Calculations with vdW-DF2 in SIESTA gave the densities of states near the Fermi level shown here for 11 crystals that contain tantalum. Lattice parameters and atomic positions come from an earlier relaxation with PBEsol. The mean atomic mass is not a calculated result. It follows from the chemical formula.

\begin{tabular}{lrr}
\hline
crystal & mean atomic mass (u) & DOS within 0.2 eV of the Fermi level (states/eV per atom) \\
\hline
Mg2ScTa (Pmm2) & 68.6 & 0.92 \\
TaAl3 (I4/mmm) & 65.5 & 0.15 \\
TaRh3 (Cu3Au type) & 122.4 & 0.54 \\
TaSi2 (P6\_422) & 79.0 & 0.33 \\
TiTa2 (P-3m1) & 136.6 & 1.61 \\
TaCo3 (Cu3Au type) & 89.4 & 0.88 \\
TaWN2 (P3m1) & 98.2 & 0.74 \\
Ti2TaNb2N5 (C2/m) & 53.3 & 0.44 \\
TaV2 (cubic Laves) & 94.3 & 1.23 \\
TiTa2Si6 (C222) & 64.3 & 0.24 \\
TaRu3 (Cu3Au type) & 121.0 & 1.10 \\
\hline
\end{tabular}

Of all entries, TiTa2 has the highest density of states near the Fermi level, 1.61 states/eV per atom, and TaAl3 the lowest density of states near the Fermi level, 0.15 states/eV per atom. Where the density of states near the Fermi level is higher, the mean atomic mass is mostly higher as well. An exception is Mg2ScTa: its density of states near the Fermi level is higher than that of TaRh3 (0.92 states/eV per atom against 0.54 states/eV per atom), but its mean atomic mass is lower (68.6 u against 122.4 u).